The table lists density of states near the Fermi level and maximum shift of a host atom for 10 point defects in crystals that contain germanium. All values were calculated at the GFN1-xTB level with tblite 0.8.0.

| crystal | crystal structure | defect | DOS within 0.4 eV of the Fermi level (states/eV per atom) | max. shift of a host atom (Å) |
|---|---|---|---|---|
| Ge | I4_1/amd | F interstitial, +1% biaxial strain in the (001) plane, cell of 33 atoms | 0.122 | 0.1 |
| Ge3C | P-4m2 | Ge vacancy (next to 2 C and 2 Ge), cell of 31 atoms | 0.279 | 0.3 |
| Si3Ge2SnC2 | R3m | Ge vacancy (3-fold site), cell of 31 atoms | 0.206 | 0.5 |
| Si4GeSnC4 | R3m | C vacancy (site 2 of 4), cell of 29 atoms | 0.177 | 0.6 |
| Si2GeC | R3m | Ge-on-Si antisite (4-fold site), +0.5% biaxial strain in the (0001) plane, cell of 28 atoms | 0.179 | 0.1 |
| Si4Ge3C | P-43m | Si-on-C antisite, cell of 32 atoms | 0.097 | 0.4 |
| Si4Ge3SnC2 | Cm | Si vacancy (site 3 of 4), cell of 29 atoms | 0.267 | 0.5 |
| Ge7C | P-43m | C interstitial, cell of 33 atoms | 0.233 | 0.7 |
| Ge9Sn | R3m | Ge vacancy (site 7 of 9), cell of 29 atoms | 0.304 | 0.1 |
| TaSi5Ge6 | P-4m2 | Ta interstitial, cell of 25 atoms | 0.533 | 0.4 |

Of all entries, the Ta interstitial in TaSi5Ge6 has the highest density of states near the Fermi level, 0.533 states/eV per atom. The Si-on-C antisite in Si4Ge3C has the lowest one, 0.097 states/eV per atom. We see no clear pattern between density of states near the Fermi level and maximum shift of a host atom in this set. Averaged over the 7 crystals that contain carbon, the density of states near the Fermi level is 0.205 states/eV per atom. For the rest it is 0.320 states/eV per atom.